Debye temperature, Young's modulus and mean nearest-neighbour distance of crystals that contain indium

For 13 crystals that contain indium, Debye temperature, Young's modulus and mean nearest-neighbour distance were calculated with PBEsol in GPAW and are tabulated below.

```
crystal,elastic Debye temperature (K),Young's modulus (GPa),mean nearest-neighbour distance (Å)
InAlN2 (P-4m2),536,203.55,1.9770
ScIn3O6 (R3),464,178.43,2.1010
V2In (I4/mmm),453,225.27,2.6102
AlGa3In2As6 (C222),298,89.75,2.4939
GaIn3As4 (Pmm2),254,74.53,2.5505
InCuSeS (Pmm2),251,64.42,2.3706
In3SbAsP (Cm),237,67.76,2.6048
In4Pt (Im-3m),227,90.28,2.7096
AlIn2Sb3 (P3m1),220,60.77,2.7345
SrIn2 (P6/mmm),215,59.79,3.0917
In4Sb3P (P-43m),211,58.85,2.6743
InAuPd2 (P-3m1),205,88.18,2.7392
AgInTe2 (I-42d),164,40.05,2.7553
```

Young's modulus and Debye temperature tend to increase together across the table. One departure: In4Pt exceeds GaIn3As4 in Young's modulus (90.28 GPa against 74.53 GPa), while its Debye temperature of 227 K is lower than the 254 K of GaIn3As4. Among these crystals, V2In shows the highest Young's modulus and AgInTe2 the lowest, with 225.27 GPa and 40.05 GPa.

Such calculations do not show whether all of these crystals can be made, and some exist only on paper.